Computed mean nearest-neighbour distance, ionisation energy, band gap and surface energy of films with (11-20) faces that contain oxygen

We compute the mean nearest-neighbour distance, ionisation energy, band gap and surface energy of 9 films with (11-20) faces that contain oxygen with r2SCAN, using the unnamed plane-wave code, and collect the results in the table.

```
crystal           crystal structure   film  mean nearest-neighbour distance (Å)  ionisation energy (eV)  band gap (eV)  surface energy (J/m²)
Al2O3(11-20)                    R3m  4.5 Å                                1.762                     6.7            3.6                   1.67
AlGaO3(11-20)                   R-3  4.9 Å                                1.826                     7.0            2.8                   1.86
MgTiO3(11-20)                   R3c  7.6 Å                                1.873                     7.3            3.5                   1.55
Ga2CO(11-20)                    R3m  4.9 Å                                1.895                     5.1            0.3                   1.41
LaAlO3(11-20)                  R-3c  5.4 Å                                1.941                     5.9            4.2                   1.36
LuGaO3(11-20)                   R3c  5.4 Å                                1.945                     6.6            3.2                   1.29
MgHfIn2O6(11-20)              P-3m1  3.5 Å                                2.027                     6.4            2.6                   0.67
ScInCdO4(11-20)                 R3m  5.1 Å                                2.043                     5.5            1.8                   1.22
Cs2O(11-20)                    R-3m  6.2 Å                                2.642                     2.3            1.1                   0.24
```

Crystals with a larger mean nearest-neighbour distance mostly have a lower ionisation energy. MgHfIn2O6(11-20) and Ga2CO(11-20) run against this tendency: MgHfIn2O6(11-20) has the larger mean nearest-neighbour distance of the two (2.027 Å against 1.895 Å), yet its ionisation energy, 6.4 eV, is higher than that of Ga2CO(11-20), 5.1 eV. A mean nearest-neighbour distance of 1.873 Å for MgTiO3(11-20) and 1.895 Å for Ga2CO(11-20) puts the two close together, but the ionisation energy sets them apart: 7.3 eV against 5.1 eV. The ionisation energy ranges from 2.3 eV for Cs2O(11-20) to 7.3 eV for MgTiO3(11-20).